**Crystals that contain barium compared by mean nearest-neighbour distance, effective hole mass and band gap**

This memo covers 9 crystals that contain barium. Their mean nearest-neighbour distance, effective hole mass and band gap come from rev-vdW-DF2 calculations run in VASP and are given in the table that follows.

| crystal | structure | mean nearest-neighbour distance (Å) | hole mass (mₑ) | band gap (eV) |
|---|---|---|---|---|
| Ba3SnI8 | P3m1 | 3.3862 | 2.06 | 1.582 |
| BaS | rock salt | 3.1875 | 0.58 | 2.112 |
| BaO | rock salt | 2.7636 | 1.01 | 1.971 |
| Ba3PbO4 | Amm2 | 2.5361 | 0.38 | 1.907 |
| BaSnO2 | P4/nmm | 2.4065 | 1.76 | 1.691 |
| BaPbO2 | Pma2 | 2.3482 | 0.45 | 1.745 |
| BaPb3O4 | Pm | 2.2945 | 0.93 | 1.857 |
| BaSnO2 | Pma2 | 2.2099 | 0.59 | 1.746 |
| BaTiO3 | P4mm | 2.1001 | 1.18 | 1.762 |

No clear trend links mean nearest-neighbour distance to band gap in this set of crystals.